### Calculated Fermi velocity and net spin moment per atom of crystals that contain manganese

For 16 crystals that contain manganese, the table gives the Fermi velocity and net spin moment per atom as calculated with r2SCAN in Quantum ESPRESSO. Structural relaxation was carried out beforehand with PBEsol.

| crystal | structure | mean Fermi velocity (×10⁵ m/s) | net moment per atom (μB) |
|---|---|---|---|
| TiMnHg2 | P4/mmm | 5.702 | 1.33 |
| BaMnAu2 | P4/mmm | 5.096 | 1.11 |
| MnZn | CsCl type | 5.856 | 1.83 |
| MnCo | P4/mmm | 3.671 | 2.53 |
| MnS | rock salt | 5.358 | 2.42 |
| MnCo2Si | Heusler | 6.204 | 1.25 |
| MnPt | P4/mmm | 10.285 | 2.27 |
| Mn3Si | Fm-3m | 2.631 | 1.77 |
| Mn2NiPt | P4/mmm | 7.654 | 2.24 |
| MnN | rock salt | 7.444 | 1.82 |
| MnCoNiPd | Pmm2 | 4.298 | 1.71 |
| MnCoPdPt | Pmmm | 4.351 | 1.65 |
| MnFe2Si | Heusler | 2.966 | 1.58 |
| MnAlCo2 | Heusler | 2.276 | 1.12 |
| Mn2FeNi | P4mm | 2.516 | 2.25 |
| MnRu2Si | Heusler | 3.803 | 0.77 |

The net spin moment per atom is largest for MnCo (2.53 μB) and smallest for MnRu2Si (0.77 μB). The data show no clear connection between the net spin moment per atom and the Fermi velocity. For Mn2NiPt and Mn2FeNi, the net spin moment per atom is almost the same (2.24 μB, 2.25 μB), while the Fermi velocity differs clearly (7.654 ×10⁵ m/s, 2.516 ×10⁵ m/s). Averaged over the 4 crystals that contain silicon, the net spin moment per atom is 1.34 μB. The remaining crystals average 1.86 μB.